Table of distance to the site's neighbours and change in volume per atom: point defects in crystals that contain silicon

For 8 point defects in crystals that contain silicon, distance to the site's neighbours and change in volume per atom were calculated with LDA, using SIESTA. The table gives the results.

```
crystal  crystal structure                     defect  mean distance to neighbours (Å)  change in volume (%)
SiO2                 I-4m2                     10% Ag                           1.9529                  −0.8
Si3Sn                P-4m2                     10% Bi                           2.6679                   0.4
SiGe2Sn                R3m                   14.3% Bi                           2.7201                   1.9
SiP2                  Pa-3  C-doped, cell of 24 atoms                           2.0000                  −3.2
Si2SnC3               P3m1  N-doped, cell of 24 atoms                           2.0409                  −0.9
Si3Ge5                P3m1                   16.7% Sb                           2.6777                   5.3
CoSi                 P2_13                   12.5% Al                           2.5409                   4.3
NbSi3C4               P3m1                    6.25% N                           1.9385                  −0.6
```

2.7201 Å for SiGe2Sn with 14.3% Bi is the largest distance to the site's neighbours listed. The smallest is 1.9385 Å, for NbSi3C4 with 6.25% N. Mostly, the change in volume per atom is larger in crystals whose distance to the site's neighbours is larger. The tendency does not always hold. For C-doped SiP2, the distance to the site's neighbours is larger than for NbSi3C4 with 6.25% N (2.0000 Å against 1.9385 Å), and still its change in volume per atom is smaller (−3.2 % against −0.6 %).